# Table of electron affinity and ionisation energy across films that contain hafnium

Using r2SCAN in VASP, we computed the electron affinity and ionisation energy of 14 films that contain hafnium. The table summarizes what came out. The structures used here were first relaxed with PBEsol. The tabulated values were then calculated on those fixed structures.

| crystal | crystal structure | film | electron affinity (eV) | ionisation energy (eV) |
|---|---|---|---|---|
| MgHfTiO5(100) | C2/m | 10.0 Å | 4.66 | 7.63 |
| La2MgHfO6(11-20) | – | 11 Å, O at the surface | 1.74 | 6.06 |
| Hf2SO3(001) | – | 10 Å, S at the surface | 4.04 | 7.16 |
| Hf3S2O4(100) | – | 8 Å, S at the surface | 4.97 | 6.90 |
| HfSiO4(100) | P4/nbm | 7.5 Å | 3.33 | 7.86 |
| Hf2Ti2SO7(100) | – | 8 Å, S at the surface | 4.36 | 7.65 |
| La2MgHfSO5(11-20) | – | 11 Å, S at the surface | 3.75 | 7.27 |
| Hf5S2O8(100) | – | 12 Å, S at the surface | 4.94 | 6.82 |
| HfPt2TeSe5(010) | Cm | 3.8 Å | 4.99 | 5.62 |
| HfO2(100) | Pca2_1 | 5.2 Å | 3.19 | 7.73 |
| Hf2Sn3O10(001) | – | 8 Å, Hf at the surface | 3.06 | 5.36 |
| HfPtSn2Te8(110) | – | 11 Å, Hf at the surface | 4.66 | 5.05 |
| HfTiO4(100) | Pmma | 7.8 Å | 4.27 | 7.07 |
| HfC(10-10) | P6_3mc | 9.8 Å | 3.29 | 3.43 |

In this table, electron affinity and ionisation energy show no clear relation to each other. HfSiO4(100) and HfC(10-10) are close in electron affinity, at 3.33 eV and 3.29 eV, while their ionisation energy differs noticeably: 7.86 eV for HfSiO4(100), 3.43 eV for HfC(10-10).